The table below lists transverse speed of sound, longitudinal speed of sound and mean nearest-neighbour distance for 9 crystals that contain calcium, calculated with SevenNet-0 in SevenNet.

```
crystal,transverse speed of sound (km/s),longitudinal speed of sound (km/s),mean nearest-neighbour distance (Å)
Ca3MgTe8 (R-3),0.879,2.86,2.8934
CaHgC2O6 (R-3),1.734,4.50,1.5193
Ca3Ag3As2P (P-62m),2.017,4.01,2.8200
CaCl2 (fluorite),2.084,4.64,2.9243
CaZn2O3 (P3m1),2.249,5.54,2.0357
CaZn6CdS8 (P-42m),2.360,4.92,2.4118
CaMg2ZnCd2O6 (Cm),2.466,5.44,2.0534
CaSnO3 (R-3),3.249,6.21,2.1298
CaLi2MgP2O8 (P-3),3.623,6.82,1.7176
```

Crystals with a higher longitudinal speed of sound mostly have a higher transverse speed of sound as well. The tendency does not hold for CaHgC2O6 and Ca3Ag3As2P. With longitudinal speed of sound values of 4.50 km/s and 4.01 km/s, the transverse speed of sound of CaHgC2O6 is lower: 1.734 km/s against 2.017 km/s. Of all entries, CaLi2MgP2O8 shows the highest transverse speed of sound and Ca3MgTe8 the lowest: 3.623 km/s against 0.879 km/s.